**Calculated volume per atom, maximum zone-centre phonon frequency without LO shift and density of crystals that contain germanium**

I used MACE with MACE-MPA-0 to calculate the volume per atom, maximum zone-centre phonon frequency without LO shift and density of 18 crystals that contain germanium. The table collects the results. Unlike the other columns, the mean atomic mass comes from the formula, not from the calculations. These results say nothing about whether each crystal can be made. Some of the crystals have so far been described only on paper.

| crystal | structure | volume per atom (Å³) | max. phonon at Γ, no LO shift (cm⁻¹) | density (g/cm³) | mean atomic mass (u) |
|---|---|---|---|---|---|
| CeCo2SiGe | I4mm | 15.80 | 338.81 | 7.54 | 71.7 |
| WSiGeO6 | P2 | 17.48 | 935.12 | 4.02 | 42.3 |
| HfGeO3 | Amm2 | 14.24 | 580.93 | 6.97 | 59.8 |
| TiTaGe2 | R-3m | 17.30 | 249.42 | 8.97 | 93.5 |
| HoOs2Ge2 | I4/mmm | 18.03 | 258.11 | 12.72 | 138.1 |
| Pd2SiGe | Pmc2_1 | 15.52 | 298.04 | 8.39 | 78.4 |
| HfCoSiGe | Pm | 15.82 | 418.20 | 8.87 | 84.5 |
| SrAlGe | P-6m2 | 25.64 | 305.76 | 4.04 | 62.4 |
| Ti2SiGe | Pmn2_1 | 15.37 | 344.26 | 5.30 | 49.1 |
| Co4NiPdGe2O8 | C2/m | 11.02 | 689.58 | 6.35 | 42.1 |
| CuGeSbSe | R3m | 25.29 | 240.76 | 5.53 | 84.2 |
| ZnGeN2 | R3m | 12.13 | 711.73 | 5.68 | 41.5 |
| TiSi2GeO8 | Imm2 | 9.09 | 876.33 | 4.64 | 25.4 |
| Ge3Pb2C | P3m1 | 24.77 | 450.69 | 7.20 | 107.4 |
| Ti3Ni3Si2Ge | P-62m | 13.52 | 374.47 | 6.12 | 49.8 |
| Ta2Ge2O7 | Fd-3m | 13.21 | 856.63 | 7.08 | 56.3 |
| GePb | wurtzite | 31.91 | 161.49 | 7.28 | 139.9 |
| ZrGeN2 | P4/mmm | 12.26 | 337.95 | 6.49 | 48.0 |

In this table the highest maximum zone-centre phonon frequency without LO shift belongs to WSiGeO6, with 935.12 cm⁻¹, and the lowest maximum zone-centre phonon frequency without LO shift to GePb, with 161.49 cm⁻¹. As a rule, the maximum zone-centre phonon frequency without LO shift falls as the mean atomic mass rises in this table, though not in every case. The tendency does not hold for Ge3Pb2C and SrAlGe. The mean atomic mass of Ge3Pb2C is higher (107.4 u against 62.4 u), but its maximum zone-centre phonon frequency without LO shift (450.69 cm⁻¹) is higher than that of SrAlGe (305.76 cm⁻¹). The 5 crystals that contain oxygen have a mean maximum zone-centre phonon frequency without LO shift of 787.72 cm⁻¹, the others one of 345.36 cm⁻¹.